## Computed maximum gap near the Fermi level and substitution energy of iodine-doped crystals

Calculations with r2SCAN, run in VASP, gave the maximum gap near the Fermi level and substitution energy of 10 iodine-doped crystals, which are listed in the table.

| crystal | crystal structure | defect | max. gap near the Fermi level (eV) | substitution energy (eV) |
|---|---|---|---|---|
| Ac2BrClO2 | P4mm | I-doped, cell of 24 atoms | 4.725 | 1.38 |
| RbBr | rock salt | I-doped, cell of 32 atoms | 4.700 | 0.55 |
| Mg2ZnCdSe4 | I-42m | I-doped, cell of 32 atoms | 2.120 | 1.97 |
| Mo3Se4 | R-3 | I-doped, cell of 28 atoms | 1.324 | 0.02 |
| SrGa2Te2Se2 | Cccm | I-doped, cell of 28 atoms | 1.212 | 1.10 |
| BiSbTeSe2 | – | I-doped, sheet, cell of 35 atoms | 1.054 | 0.11 |
| Bi3SbTe3Se3 | – | I-doped, sheet, cell of 20 atoms | 0.892 | 0.43 |
| HfCu2Se3 | C2/m | I-doped, cell of 24 atoms | 0.883 | 1.81 |
| Pb3SeS2 | I4/mmm | I-doped, cell of 30 atoms | 0.767 | 0.98 |
| HgTe | P3_221 | I-doped, cell of 24 atoms | 0.561 | 0.16 |

I-doped Ac2BrClO2 gave the largest maximum gap near the Fermi level of all the crystals listed (4.725 eV), and I-doped HgTe gave the smallest maximum gap near the Fermi level (0.561 eV). The values did not reveal any clear link between the maximum gap near the Fermi level and the substitution energy. With a maximum gap near the Fermi level of 0.892 eV for I-doped Bi3SbTe3Se3 and 0.883 eV for I-doped HfCu2Se3, the two crystals were close in maximum gap near the Fermi level, yet their substitution energy came out clearly apart, at 0.43 eV and 1.81 eV. Averaged over the 7 crystals that contain selenium, the maximum gap near the Fermi level was 1.179 eV. For the other crystals, the mean was 3.329 eV. Defects carried no charge in these calculations. Their energies were referenced to the pure elements, which served as the source and sink of the exchanged atoms.